# Density of states near the Fermi level, lattice parameter a and bulk modulus in a set of crystals with the rock-salt structure

The density of states near the Fermi level, lattice parameter a and bulk modulus shown below were not measured but calculated, with r2SCAN+SOC in the unnamed plane-wave code, for 7 crystals with the rock-salt structure.

| crystal | DOS within 0.2 eV of the Fermi level (states/eV per atom) | a (Å) | bulk modulus (GPa) |
|---|---|---|---|
| InSb | 0.55 | 6.093 | 54.2 |
| InAs | 0.54 | 5.681 | 72.5 |
| InP | 0.50 | 5.492 | 85.7 |
| HfN | 0.29 | 4.523 | 283.6 |
| NbC | 0.35 | 4.482 | 312.5 |
| TaC | 0.30 | 4.460 | 340.2 |
| WC | 0.53 | 4.364 | 381.5 |

Of all the crystals listed, InSb has the largest lattice parameter a (6.093 Å) and WC the smallest (4.364 Å). Ordering the table by bulk modulus gives precisely the opposite sequence of crystals to ordering it by lattice parameter a. If we separate the crystals that contain indium from the others, we find a mean lattice parameter a of 5.755 Å for these 3 and 4.457 Å for the remaining ones.